### Record of formation energy and maximum atomic spin moment for crystals of space group R-3 that contain oxygen

Runs in VASP 6.6.1 with PBE+U gave the formation energy and maximum atomic spin moment of the 14 crystals of space group R-3 that contain oxygen listed in the table. The mean atomic mass in the table was not calculated in these runs. It follows from the formula.

<table>
<tr><th>crystal</th><th>mean atomic mass (u)</th><th>formation energy (eV/atom)</th><th>max. spin moment of an atom (μB)</th></tr>
<tr><td>CaMn4Fe3O12</td><td>31</td><td>−1.91</td><td>4.26</td></tr>
<tr><td>Mn7ZnO12</td><td>32</td><td>−1.85</td><td>3.96</td></tr>
<tr><td>KCrSbO4</td><td>40</td><td>−1.98</td><td>2.94</td></tr>
<tr><td>Gd4Ti3O12</td><td>51</td><td>−3.71</td><td>6.84</td></tr>
<tr><td>BaCr2Sb2O8</td><td>47</td><td>−2.14</td><td>2.94</td></tr>
<tr><td>MnGeO3</td><td>35</td><td>−2.10</td><td>4.63</td></tr>
<tr><td>CoAgBiO4</td><td>63</td><td>−0.96</td><td>2.64</td></tr>
<tr><td>SrMnB2O6</td><td>26</td><td>−2.72</td><td>3.18</td></tr>
<tr><td>La2MgVO6</td><td>45</td><td>−3.38</td><td>0.98</td></tr>
<tr><td>NiSnO3</td><td>45</td><td>−1.73</td><td>1.79</td></tr>
<tr><td>SrV2As2O8</td><td>36</td><td>−2.21</td><td>2.62</td></tr>
<tr><td>KNiAsO4</td><td>34</td><td>−1.81</td><td>1.79</td></tr>
<tr><td>Mn4Fe3PbO12</td><td>39</td><td>−1.70</td><td>4.26</td></tr>
<tr><td>NaCrPO4</td><td>24</td><td>−2.38</td><td>3.79</td></tr>
</table>

Comparing the mean atomic mass with the maximum atomic spin moment gave no clear pattern for this set. The maximum atomic spin moment ranged from 0.98 μB for La2MgVO6 up to 6.84 μB for Gd4Ti3O12. These calculations did not show whether all of these crystals can be made. Some of them exist only on paper.